This table holds the net spin moments per atom that I calculated for 13 crystals of space group Fm-3m. The calculations were done with r2SCAN in the unnamed code. For the structures, I used those obtained earlier by relaxation with PBE. Unlike the other values, the mean atomic mass follows from the formula alone.

| crystal | net moment per atom (μB) | mean atomic mass (u) |
|---|---|---|
| Cs2HgMoF6 | 0.20 | 68 |
| TiRuPb2O6 | 0.20 | 66 |
| CoCu3 | 0.49 | 62 |
| Ba2RuSnO6 | 0.22 | 59 |
| Ce2ZrCoO6 | 0.53 | 53 |
| Ce2ZrNiO6 | 0.40 | 53 |
| Cs2NaMoF6 | 0.30 | 50 |
| Fe3Si | 1.63 | 49 |
| Sr2MgIrO6 | 0.30 | 49 |
| Sr2MgReO6 | 0.10 | 48 |
| La2TiCoO6 | 0.30 | 48 |
| ScMn2SbO6 | 1.00 | 37 |
| Ca2TiRuO6 | 0.20 | 33 |

Of all the crystals, Fe3Si has the largest net spin moment per atom, at 1.63 μB, and Sr2MgReO6 has the smallest, at 0.10 μB. In this table, knowing the mean atomic mass of a crystal tells me little about its net spin moment per atom.